# Calculated longitudinal speed of sound and bulk modulus for crystals of space group Amm2

The table below lists longitudinal speed of sound and bulk modulus for 14 crystals of space group Amm2, calculated with PBEsol in the unnamed code.

```
crystal     longitudinal speed of sound (km/s)  bulk modulus (GPa)
Cs2PtI3Cl                                 1.84                   9
Al4SbAs3                                  5.44                  66
La2SiGe                                   4.45                  70
Th2Al5Pt                                  4.26                 102
ScNbPb2O6                                 4.70                 108
ScTaPb2O6                                 4.60                 120
Cu2AuSn                                   3.59                 120
TiNbAl4                                   7.43                 126
ZrTiAl4O10                                8.66                 181
WMoSiGe3                                  6.37                 195
TaWMo2N4                                  7.09                 376
NbW2CN2                                   7.16                 377
VW2CN2                                    7.37                 382
TaW2CN2                                   6.67                 386
```

Bulk modulus generally follows longitudinal speed of sound: crystals whose longitudinal speed of sound is higher mostly have a higher bulk modulus. ZrTiAl4O10 and TaW2CN2 do not fit this pattern. Longitudinal speed of sound is higher for ZrTiAl4O10 (8.66 km/s against 6.67 km/s), while its bulk modulus is lower (181 GPa against 386 GPa). The same deviation appears for Al4SbAs3 and Cu2AuSn. With 5.44 km/s against 3.59 km/s, the longitudinal speed of sound of Al4SbAs3 is higher. Its bulk modulus, 66 GPa, is nevertheless lower than that of Cu2AuSn, 120 GPa. Of the crystals, 4 contain nitrogen. Their longitudinal speed of sound averages 7.07 km/s, against 5.13 km/s for the remainder.